### The band gaps of crystals that contain oxygen

Calculations with r2SCAN in the unnamed code give the band gaps of the 8 crystals that contain oxygen listed below. The mean atomic mass is not a calculated result. It follows directly from the formula.

| crystal | mean atomic mass (u) | band gap (eV) |
|---|---|---|
| SiO2 (C2/c) | 20.0 | 6.5 |
| Ga2O3 (Cm) | 37.5 | 3.0 |
| CuO (WC type) | 39.8 | 0.0 |
| HfO2 (I4_1/amd) | 70.2 | 5.0 |
| MnO (R-3m) | 35.5 | 1.7 |
| TiO (P-62m) | 31.9 | 0.0 |
| AgNO3 (R3c) | 34.0 | 2.2 |
| Ba2TiO4 (P4/mmm) | 55.2 | 2.4 |

For these crystals, the mean atomic mass and the band gap appear unrelated.